**Results for crystals of space group R-3m: elastic constant C11, volume per atom and longitudinal speed of sound**

The elastic constant C11, volume per atom and longitudinal speed of sound of 12 crystals of space group R-3m were computed in UPET 0.3.1 at the PET-OMat-S level and are listed here.

```
crystal   C11 (GPa)  volume per atom (Å³)  longitudinal speed of sound (km/s)
TiWSi2          200                16.113                                5.15
ZrTaGe2         185                19.312                                4.54
LaMg2Pd9        175                18.048                                4.22
Pb2TeSe          69                32.624                                2.98
TlPb             52                31.554                                2.17
Rh4SnAs         208                17.211                                4.74
Cu2PI           110                18.296                                3.67
Bi2TeSe          86                30.467                                2.81
HfCo3           230                12.769                                4.43
LaPd2Si         145                20.382                                3.94
TiNb6N7         382                10.839                                7.05
PtSnO2          113                15.133                                3.81
```

The volume per atom ranges from 10.839 Å³ for TiNb6N7 to 32.624 Å³ for Pb2TeSe. Crystals with a larger volume per atom mostly have a lower elastic constant C11.

Compare ZrTaGe2 with PtSnO2: the volume per atom is 19.312 Å³ against 15.133 Å³, while the elastic constant C11 is 185 GPa against 113 GPa, so ZrTaGe2 has the higher elastic constant C11 despite the larger volume per atom. Likewise, the volume per atom of LaPd2Si is larger than that of Cu2PI, 20.382 Å³ against 18.296 Å³, yet the elastic constant C11 of LaPd2Si is higher, 145 GPa against 110 GPa.